# Minimum direct gap and mean nearest-neighbour distance of sheets that contain antimony

This entry covers 11 sheets that contain antimony. Their minimum direct gap and mean nearest-neighbour distance were calculated with r2SCAN, using VASP.

```json
[
  {"crystal": "SbI3", "minimum direct gap (eV)": 2.6, "mean nearest-neighbour distance (Å)": 3.040},
  {"crystal": "PbSb2Te2Se2", "minimum direct gap (eV)": 0.2, "mean nearest-neighbour distance (Å)": 2.949},
  {"crystal": "ScSbTe3", "minimum direct gap (eV)": 1.2, "mean nearest-neighbour distance (Å)": 2.944},
  {"crystal": "SbTeCl", "minimum direct gap (eV)": 2.2, "mean nearest-neighbour distance (Å)": 2.909},
  {"crystal": "SnBiSbSe4", "minimum direct gap (eV)": 1.0, "mean nearest-neighbour distance (Å)": 2.890},
  {"crystal": "SnBiSbS4", "minimum direct gap (eV)": 1.0, "mean nearest-neighbour distance (Å)": 2.772},
  {"crystal": "Ge2BiSbS5", "minimum direct gap (eV)": 0.9, "mean nearest-neighbour distance (Å)": 2.699},
  {"crystal": "ScSnSbS4", "minimum direct gap (eV)": 1.2, "mean nearest-neighbour distance (Å)": 2.683},
  {"crystal": "GeSb2S4", "minimum direct gap (eV)": 0.5, "mean nearest-neighbour distance (Å)": 2.642},
  {"crystal": "AlBSb2", "minimum direct gap (eV)": 1.2, "mean nearest-neighbour distance (Å)": 2.262},
  {"crystal": "Sb2AsPO8", "minimum direct gap (eV)": 4.2, "mean nearest-neighbour distance (Å)": 1.676}
]
```

In this set, the mean nearest-neighbour distance does not follow the minimum direct gap in any clear way. The largest minimum direct gap here is 4.2 eV, for Sb2AsPO8. The smallest is 0.2 eV, for PbSb2Te2Se2.